Summary of shear modulus, Poisson's ratio and maximum zone-centre phonon frequency without LO shift in crystals of space group Cm

The table lists the shear modulus, Poisson's ratio and maximum zone-centre phonon frequency without LO shift of 15 crystals of space group Cm, calculated with rigid-ion Morse in LAMMPS 22 Jul 2025.

```
crystal    shear modulus (GPa)  Poisson's ratio  max. phonon at Γ, no LO shift (cm⁻¹)
Mg4Zn3O7                105.77           0.2508                                   683
Sc2SiGeO7                70.52           0.3096                                  1041
Mg2TiSiO6                63.33           0.2803                                   881
MgGeO3                   58.58           0.3144                                   917
MgZnAl4O8                38.18           0.4160                                   865
Zn5CoO6                  37.95           0.3795                                   659
MgZn5O6                  37.52           0.3807                                   668
MgZn6O7                  36.78           0.3845                                   673
MgZnSn2O6                36.57           0.3230                                   763
CaZrO3                   36.55           0.3471                                   826
Mg2Zn3O5                 34.62           0.3848                                   656
MgZnO2                   34.29           0.3824                                   643
MnZn5O6                  34.16           0.3848                                   658
MgCo5O6                  33.05           0.3711                                   636
MgCo3O4                  32.59           0.3728                                   608
```

On the whole, entries whose maximum zone-centre phonon frequency without LO shift is higher also show a higher shear modulus. CaZrO3 runs against this trend: its maximum zone-centre phonon frequency without LO shift is higher than that of Zn5CoO6 (826 cm⁻¹ against 659 cm⁻¹), yet its shear modulus, at 36.55 GPa, is lower than the 37.95 GPa of Zn5CoO6.